Calculated density and mean nearest-neighbour distance for crystals that contain selenium

This table collects calculated density and mean nearest-neighbour distance for 6 crystals that contain selenium. The calculations used LDA and were carried out in SIESTA.

| crystal | structure | density (g/cm³) | mean nearest-neighbour distance (Å) |
|---|---|---|---|
| SnSe | P4/nmm | 6.27 | 2.8812 |
| GeSnTeSe | Pm | 6.25 | 2.7369 |
| ZrSe2 | P6_3/mmc | 5.72 | 2.6919 |
| TaW3Te3Se5 | Pm | 9.63 | 2.5903 |
| HfPtSe4 | P2/m | 8.80 | 2.5641 |
| Zn3Cd2Se2S3 | R3m | 5.04 | 2.3654 |

Knowing the mean nearest-neighbour distance of a crystal here says little about its density. Of the crystals in the table, SnSe has the largest mean nearest-neighbour distance, at 2.8812 Å, and Zn3Cd2Se2S3 has the smallest mean nearest-neighbour distance, at 2.3654 Å.